The table lists 16 crystals of space group Fm-3m with their density, density of states near the Fermi level and bulk modulus. I calculated all values with PBEsol in the unnamed code.

\begin{tabular}{lrrr}
\hline
crystal & density (g/cm³) & DOS within 0.2 eV of the Fermi level (states/eV per atom) & bulk modulus (GPa) \\
\hline
Cs2WCl6 & 4.22 & 1.30 & 12 \\
Rb2WCl6 & 3.94 & 1.15 & 14 \\
K2WCl6 & 3.47 & 1.06 & 17 \\
Li3Au & 6.02 & 0.33 & 37 \\
Ca6SiSnN2 & 3.13 & 0.79 & 60 \\
Y6Al2N & 4.67 & 0.69 & 66 \\
YCd3 & 8.09 & 0.32 & 69 \\
Sc6Ga2O & 4.35 & 0.97 & 87 \\
Zr2Ga6C & 7.06 & 0.58 & 101 \\
HfZn3 & 10.06 & 0.27 & 112 \\
InAu6Sn & 16.14 & 0.33 & 134 \\
Zr6AlSnC2 & 6.53 & 0.55 & 146 \\
Au7Sn & 17.60 & 0.31 & 152 \\
Ba2RuSnO6 & 7.34 & 0.45 & 156 \\
K2NbRuO6 & 5.09 & 0.52 & 192 \\
TiRh7 & 11.73 & 0.85 & 279 \\
\hline
\end{tabular}

Of all entries, TiRh7 shows the highest bulk modulus, 279 GPa. At the other end is Cs2WCl6, with 12 GPa. On the whole, the density follows the bulk modulus: a higher bulk modulus mostly comes with a higher density. I note an exception in K2NbRuO6 and YCd3. The bulk modulus is 192 GPa for K2NbRuO6 and 69 GPa for YCd3, and the density is 5.09 g/cm³ and 8.09 g/cm³, so the density of K2NbRuO6 is lower.